For 12 crystals of space group P2_1/c that contain fluorine, the table lists net spin moment per atom and formation energy. These are calculated values, obtained with PBE+U in VASP 6.6.1. I worked out the mean atomic mass from each formula, so it isn't a product of the calculations.

```
crystal	net moment per atom (μB)	formation energy (eV/atom)	mean atomic mass (u)
K2MnCoF8	0.000	-2.771	29
NiAgF4	0.167	-1.869	40
In2NiF8	0.182	-2.600	40
Li3VF6	0.200	-3.206	19
NaCr3O2F6	0.250	-2.826	27
In2CoF8	0.273	-2.606	40
NaMnAg2F6	0.400	-2.221	41
Na3CoF6	0.400	-2.733	24
Na2TlFeF6	0.500	-2.697	42
RbK2FeF6	0.500	-2.947	33
MnSO3F	0.667	-1.955	26
LiMn3O2F6	1.000	-2.655	26
```

The net spin moment per atom ranges from 0.000 μB for K2MnCoF8 up to 1.000 μB for LiMn3O2F6. I can't see any clear relation between net spin moment per atom and mean atomic mass in this table. The mean net spin moment per atom is 0.639 μB for the 3 crystals that contain oxygen and 0.291 μB for all the others.